## Calculated band gap and interlayer binding energy for sheets that contain gallium

The following table collects the band gap and interlayer binding energy for 9 sheets that contain gallium. Every entry comes from a calculation with r2SCAN+D3(BJ) in GPAW 26.7.0.

| crystal | form | band gap (eV) | binding energy of the two layers (J/m²) |
|---|---|---|---|
| GaSe | turned 180°, Se over Ga | 2.11 | 0.2490 |
| GaS | parallel, S over Ga | 2.42 | 0.2549 |
| GaInSe2 | parallel, Se over Ga | 1.51 | 0.2485 |
| GaInS2 | parallel, S over S | 1.98 | 0.1597 |
| GaSb | turned 180°, Sb over Sb | 0.00 | 0.3447 |
| Ga2TeSe | parallel, Se over a hollow | 1.40 | 0.2409 |
| GaInTeSe | turned 180°, Te over Se | 1.59 | 0.1517 |
| GaInTe2 | parallel, Te over a hollow | 1.21 | 0.2344 |
| GaInSeS | parallel, Se over S | 1.79 | 0.1581 |

Plotting band gap against interlayer binding energy for this table would show a scatter without a clear trend. The highest interlayer binding energy in the table belongs to GaSb (0.3447 J/m²). The lowest belongs to GaInTeSe (0.1517 J/m²).